## Computed data for crystals that contain gallium: density, density of states near the Fermi level and mean nearest-neighbour distance

We calculated the density, density of states near the Fermi level and mean nearest-neighbour distance of 14 crystals that contain gallium with PBEsol in VASP. The table collects the results. The mean atomic mass follows from the formula and is not a calculated result.

```
crystal    structure  density (g/cm³)  DOS within 0.2 eV of the Fermi level (states/eV per atom)  mean nearest-neighbour distance (Å)  mean atomic mass (u)
CaGa2H2        P-3m1            4.387                                                      0.053                                 1.85                    36
GaBAsP          P3m1            4.648                                                      0.115                                 2.16                    47
LaMgGa         P-6m2            5.205                                                      0.955                                 2.96                    78
AlGaAuP3        P3m1            5.261                                                      0.324                                 2.35                    64
Ga3BAs4         P3m1            5.298                                                      0.026                                 2.31                    65
Zr2GaAgO6     P4/mmm            5.699                                                      0.460                                 2.18                    46
AlGa2Co2       P-3m1            7.129                                                      0.802                                 2.40                    57
GaCu3N         Pm-3m            7.560                                                      0.371                                 2.12                    55
LiGaAg2      Heusler            7.973                                                      0.267                                 2.70                    73
GaBiN2         P-4m2            8.246                                                      0.221                                 2.08                    77
GaCo            R-3m            8.820                                                      0.772                                 2.46                    64
GaCoCu2         P4mm            9.158                                                      0.531                                 2.43                    64
LaGa3Pt         I4mm            9.200                                                      0.452                                 2.62                   109
Ta3Nb3Ga4       Amm2           11.171                                                      0.366                                 2.56                   110
```

As a tendency, a higher mean atomic mass is found together with a larger mean nearest-neighbour distance. AlGa2Co2 runs against this tendency: its mean nearest-neighbour distance is larger than that of GaBiN2 (2.40 Å vs. 2.08 Å), but its mean atomic mass is lower (57 u vs. 77 u). In the table, the largest mean nearest-neighbour distance belongs to LaMgGa (2.96 Å) and the smallest mean nearest-neighbour distance to CaGa2H2 (1.85 Å).